### Maximum shift of a host atom, gap between filled and empty levels and defect formation energy of point defects in crystals that contain zinc

Listed here are 6 point defects in crystals that contain zinc together with their maximum shift of a host atom, gap between filled and empty levels and defect formation energy, each value having been calculated at the PBEsol level in Quantum ESPRESSO 7.5.

| crystal | crystal structure | defect | max. shift of a host atom (Å) | gap between filled and empty levels (eV) | defect formation energy (eV) |
|---|---|---|---|---|---|
| Zn4HgSe2S3 | R3m | Hg-on-Zn antisite (site 4 of 4), cell of 30 atoms | 0.18 | 0.136 | 1.32 |
| Zn2SeS | P-4m2 | Li interstitial, +2% biaxial strain in the (001) plane, cell of 33 atoms | 0.18 | 0.000 | 0.58 |
| ZnSe | wurtzite | Zn vacancy, cell of 35 atoms | 0.19 | 0.000 | 1.81 |
| Zn2SiO4 | I-42d | H interstitial, cell of 29 atoms | 0.30 | 0.000 | 1.71 |
| ZnS | R3m | S vacancy (site 3 of 5), cell of 39 atoms | 0.57 | 1.784 | 3.68 |
| Zn6TeSe3S2 | P3m1 | Se vacancy (site 1 of 3), cell of 35 atoms | 0.68 | 0.356 | 3.50 |

As a rule, those crystals whose gap between filled and empty levels is larger also have a defect formation energy that is higher. An exception is the Hg-on-Zn antisite in Zn4HgSe2S3 compared with the Zn vacancy in ZnSe. Its gap between filled and empty levels is larger: 0.136 eV versus 0.000 eV. Its defect formation energy is lower: 1.32 eV versus 1.81 eV.

Defect energies are for neutral defects, with atoms exchanged with the pure elements.